For 9 crystals of four elements, the bulk modulus, density and Young's modulus were calculated with PET-OMat-S. The calculations were done in UPET 0.3.1. The table shows the results.

| crystal | structure | bulk modulus (GPa) | density (g/cm³) | Young's modulus (GPa) |
|---|---|---|---|---|
| ZrHf2CN2 | C2/m | 237.9 | 11.1 | 373.09 |
| CoPdSiGe | P4mm | 156.2 | 8.1 | 136.03 |
| RbYCr2O6 | P4/mmm | 150.2 | 5.4 | 156.94 |
| ScAl3In2N6 | P31m | 149.8 | 4.7 | 190.00 |
| AlPd6BBi | P-6 | 134.7 | 10.6 | 83.85 |
| Y4AlInN6 | P3m1 | 119.1 | 4.8 | 100.52 |
| ZnBe3Se2S2 | R3m | 74.3 | 3.8 | 119.78 |
| Ta2SiGe4Pb | P-42m | 63.1 | 6.9 | 26.98 |
| AlGa2In2Sb5 | R3m | 41.5 | 5.1 | 55.78 |

The highest Young's modulus in the table belongs to ZrHf2CN2 (373.09 GPa). The lowest Young's modulus belongs to Ta2SiGe4Pb (26.98 GPa). The columns for bulk modulus and Young's modulus show a trend. The Young's modulus mostly increases as the bulk modulus increases.

The trend does not hold for CoPdSiGe and ScAl3In2N6. CoPdSiGe has a bulk modulus of 156.2 GPa, while ScAl3In2N6 has 149.8 GPa. However, CoPdSiGe has a Young's modulus of 136.03 GPa, which is lower than the 190.00 GPa of ScAl3In2N6. AlPd6BBi and ZnBe3Se2S2 also do not follow the tendency. Of the two, AlPd6BBi has the higher bulk modulus, 134.7 GPa compared with 74.3 GPa. Its Young's modulus, however, is lower. It is 83.85 GPa for AlPd6BBi and 119.78 GPa for ZnBe3Se2S2. The 3 crystals that contain nitrogen have a mean Young's modulus of 221.20 GPa. The other crystals have a mean Young's modulus of 96.56 GPa.